The table below lists the minimum direct gap and electron affinity of 13 films that contain oxygen, all calculated with WC in SIESTA. Before these calculations, the structures had been relaxed with a different method, PBEsol.

```
crystal        crystal structure    film  minimum direct gap (eV)  electron affinity (eV)
Na2SO4(001)                 Fddd  12.3 Å                    5.072                   1.796
Al2O3(100)                  C2/m   5.7 Å                    4.229                   2.950
La2O3(0001)                P-3m1  12.1 Å                    4.049                   1.415
LiTaO3(11-20)                R3c   5.1 Å                    3.837                   2.373
LiSiNO(100)               Pca2_1  13.0 Å                    3.771                   2.396
LaYO3(010)                P2_1/m   5.6 Å                    3.208                   0.608
Y2O3(0001)                  R-3c  10.0 Å                    3.199                   0.421
MgSiO3(100)                 C2/m   5.2 Å                    2.870                   3.555
MgTaNbO6(101)            P-42_1m   8.4 Å                    2.825                   4.743
TiO2(001)                   Pnma  13.5 Å                    2.730                   3.798
AlInO3(100)                 C2/m  12.6 Å                    2.520                   4.284
TiGeO4(010)                 Cmmm   6.4 Å                    1.757                   6.059
Ag2O(111)                  Pn-3m   5.4 Å                    0.765                   4.620
```

There is a general tendency for the electron affinity to be smaller when the minimum direct gap is larger, but it is a tendency, not a strict rule. For Al2O3(100) and Y2O3(0001), the minimum direct gap is 4.229 eV and 3.199 eV, and the electron affinity is 2.950 eV and 0.421 eV. Here the crystal with the larger minimum direct gap has the larger electron affinity, against the tendency.